The table lists the electron affinity, ionisation energy and minimum direct gap of 8 films that contain aluminium, calculated with revPBE in SIESTA 5.4.2. Structures: relaxed with PBEsol before these calculations.

<table>
<tr><th>crystal</th><th>crystal structure</th><th>film</th><th>electron affinity (eV)</th><th>ionisation energy (eV)</th><th>minimum direct gap (eV)</th></tr>
<tr><td>Al2GaIn3As3P3(010)</td><td>Cm</td><td>12.3 Å</td><td>3.840</td><td>5.1</td><td>1.55</td></tr>
<tr><td>ScAlInN3(11-20)</td><td>P3m1</td><td>6.2 Å</td><td>3.725</td><td>4.1</td><td>0.39</td></tr>
<tr><td>VAlC2(11-20)</td><td>P6_3mc</td><td>6.6 Å</td><td>3.712</td><td>4.2</td><td>0.62</td></tr>
<tr><td>AlAs(10-10)</td><td>wurtzite</td><td>13.9 Å</td><td>3.604</td><td>5.2</td><td>1.75</td></tr>
<tr><td>AlGaInAs3(010)</td><td>Cm</td><td>4.1 Å</td><td>3.347</td><td>5.1</td><td>1.92</td></tr>
<tr><td>GaAlN2(11-20)</td><td>P3m1</td><td>6.3 Å</td><td>3.247</td><td>5.7</td><td>2.41</td></tr>
<tr><td>ScAlN2(11-20)</td><td>P3m1</td><td>10.0 Å</td><td>1.483</td><td>3.9</td><td>2.45</td></tr>
<tr><td>Y3AlO6(010)</td><td>Cm</td><td>5.2 Å</td><td>1.326</td><td>4.4</td><td>3.08</td></tr>
</table>

The largest minimum direct gap belongs to Y3AlO6(010), at 3.08 eV. The smallest minimum direct gap belongs to ScAlInN3(11-20), at 0.39 eV. A larger minimum direct gap mostly goes with a smaller electron affinity in this table. One case against the trend: for Al2GaIn3As3P3(010) the minimum direct gap is 1.55 eV and the electron affinity is 3.840 eV, for ScAlInN3(11-20) the minimum direct gap is 0.39 eV and the electron affinity is 3.725 eV. The larger minimum direct gap here comes with the larger electron affinity. The mean minimum direct gap is 1.29 eV among the 3 crystals that contain indium and 2.06 eV among the others. GaAlN2(11-20) (2.41 eV) and ScAlN2(11-20) (2.45 eV) match in minimum direct gap. Their electron affinity differs: 3.247 eV for GaAlN2(11-20), 1.483 eV for ScAlN2(11-20).